The table below lists the volume per atom and density of 6 crystals with the zinc-blende structure, as calculated with r2SCAN+D3(BJ) in VASP. No calculation is needed for the mean atomic mass, since it follows from the formula alone.

| crystal | volume per atom (Å³) | density (g/cm³) | mean atomic mass (u) |
|---|---|---|---|
| TiAs | 23.3 | 4.38 | 61.4 |
| SnTe | 45.4 | 4.50 | 123.2 |
| BeTe | 22.3 | 5.09 | 68.3 |
| BAs | 13.5 | 5.26 | 42.9 |
| TlB | 19.9 | 8.99 | 107.6 |
| TaN | 13.2 | 12.25 | 97.5 |

Across the table, crystals with a larger volume per atom mostly have a lower density, although the link is not strict. The comparison between SnTe and TiAs departs from this pattern, since SnTe has the larger volume per atom, 45.4 Å³ against 23.3 Å³, while its density is higher, 4.50 g/cm³ against 4.38 g/cm³.